Computed transverse speed of sound and Poisson's ratio for crystals of space group P-3m1

Below, 18 crystals of space group P-3m1 are listed together with their transverse speed of sound and Poisson's ratio. All values were computed in UPET 0.3.1 with PET-MAD-S 1.6.

```
crystal,transverse speed of sound (km/s),Poisson's ratio
CaBe2N2,6.763,0.1517
Hf3TiAl2C2,3.604,0.1679
Zr3CN2,4.618,0.2199
SiGe,3.578,0.2329
HfTi2N3,4.182,0.2393
HfTiN2,3.778,0.2540
Rb4TiPtF12,1.863,0.2768
K3Mg2CdF9,3.238,0.2802
Ti2NbN3,4.568,0.2813
Pb3Se2S,1.743,0.2953
Al6Cu2Ru,3.314,0.2989
Rb2LiAu3,1.207,0.3008
AlCu2Pt,2.481,0.3078
Ca2MgF6,3.298,0.3277
CsRe2BiO8,1.052,0.3548
Ru3WN4,2.406,0.3611
TiAl5,2.722,0.3784
In2AuSb3,1.038,0.4117
```

The Poisson's ratio ranges from 0.1517 for CaBe2N2 to 0.4117 for In2AuSb3. A higher transverse speed of sound is, for most entries, accompanied by a lower Poisson's ratio. One exception concerns Ca2MgF6 and Rb4TiPtF12. The transverse speed of sound is higher for Ca2MgF6 (3.298 km/s) than for Rb4TiPtF12 (1.863 km/s), whereas the Poisson's ratio is higher for Ca2MgF6 (0.3277) than for Rb4TiPtF12 (0.2768). A further deviation concerns TiAl5. Its transverse speed of sound is higher than that of Rb2LiAu3 (2.722 km/s against 1.207 km/s), but its Poisson's ratio is nevertheless higher, at 0.3784 compared with 0.3008 for Rb2LiAu3. Among the entries, 3 crystals contain hafnium. Their mean Poisson's ratio is 0.2204, against 0.2986 for the rest of the table.